Calculations with PBE0 in PySCF 2.15.1 supply the band gaps of the 11 crystals that contain sulfur shown below. These calculations start from structures that had been relaxed with PBEsol. The mean atomic mass given in the table is determined by the composition alone and does not derive from the calculations.

```
crystal        structure  band gap (eV)  mean atomic mass (u)
Hg3TeS2             P3m1            0.0                132.25
CdSnS2              R-3m            1.3                 73.81
Pb3Te2S            P-3m1            1.3                151.48
CdHgS2            Pmn2_1            1.7                 94.28
Cd2TeS             P-4m2            2.0                 96.12
Cd4SeS3               Pm            2.5                 78.10
Ag2S                Cmcm            2.5                 82.60
TaCu3Se2S2          Cmm2            3.4                 74.21
AlAgS2              P3m1            3.4                 49.74
Rb2S        antifluorite            3.9                 67.67
CaS            rock salt            4.3                 36.07
```

Of the crystals in the table, CaS has the largest band gap, at 4.3 eV, and Hg3TeS2 the smallest, at 0.0 eV. In general, a higher mean atomic mass is accompanied by a smaller band gap, though the relation is not strict. The tendency does not hold for Ag2S and CdSnS2. With a mean atomic mass of 82.60 u, Ag2S lies above CdSnS2 at 73.81 u, yet the band gap of Ag2S is larger, with 2.5 eV against 1.3 eV. CdSnS2 and TaCu3Se2S2 have nearly the same mean atomic mass (73.81 u and 74.21 u) but clearly different values of band gap (1.3 eV and 3.4 eV). Taking separately the 3 crystals that contain tellurium, one obtains a mean band gap of 1.1 eV. The remaining crystals give 2.9 eV.